## Table of elastic constant C44, elastic constant C11, shear modulus and lattice parameter c for crystals with the rutile structure

The table lists the elastic constant C44, elastic constant C11, shear modulus and lattice parameter c of 10 crystals with the rutile structure, calculated with PET-MAD-S 1.6 in UPET.

```
crystal,C44 (GPa),C11 (GPa),shear modulus (GPa),c (Å)
MgH2,40,71,35.3,3.008
CuH2,17,116,31.3,2.479
SnO2,99,252,98.5,3.206
NbO2,94,262,47.9,2.912
TiO2,122,279,117.9,2.951
HfO2,109,284,108.7,3.230
RuO2,120,292,108.6,3.110
GeO2,156,319,147.1,2.870
WO2,156,420,151.5,2.687
SiO2,256,425,221.7,2.667
```

On the whole, the elastic constant C44 is higher where the elastic constant C11 is higher. The tendency does not hold for CuH2 and MgH2: CuH2 has the higher elastic constant C11, 116 GPa against 71 GPa, but a lower elastic constant C44, 17 GPa against 40 GPa.